Crystals that contain aluminium compared by Debye temperature, longitudinal speed of sound, estimated Vickers hardness and elastic constant C12

The following 9 crystals that contain aluminium were calculated with MACE-MPA-0, using MACE. For each crystal the table shows the Debye temperature, longitudinal speed of sound, estimated Vickers hardness and elastic constant C12.

```
crystal      structure  elastic Debye temperature (K)  longitudinal speed of sound (km/s)  estimated Vickers hardness (GPa)  C12 (GPa)
AlIn2N3          I-4m2                         443.46                                 6.1                               9.2         54
AlIn2BSb4        P-4m2                         201.91                                 3.7                               2.8         24
AlP        zinc blende                         529.05                                 8.2                               6.7         78
AlGa5N6             R3                         629.81                                 7.3                              15.5        106
AlP               Pa-3                         501.50                                 7.4                               6.2         56
Al4GaSb5           R3m                         257.66                                 4.5                               3.8         36
Al3BP2N2         P-4m2                         693.40                                 8.7                              10.6         51
AlInSbP          P-4m2                         265.36                                 4.6                               3.9         29
Ga3AlAs4         P-43m                         309.39                                 4.9                               5.1         55
```

The elastic constant C12 and the estimated Vickers hardness tend to go together in this table: a higher elastic constant C12 usually comes with a higher estimated Vickers hardness. The trend does not hold for AlP (Pa-3) and Al3BP2N2. The elastic constant C12 is 56 GPa for AlP (Pa-3) and 51 GPa for Al3BP2N2, while the estimated Vickers hardness is 6.2 GPa and 10.6 GPa respectively, so the estimated Vickers hardness of AlP (Pa-3) is lower. The elastic constant C12 ranges from 24 GPa for AlIn2BSb4 to 106 GPa for AlGa5N6. If we separate out the 3 crystals that contain antimony, their mean elastic constant C12 comes to 30 GPa, against 67 GPa for the rest.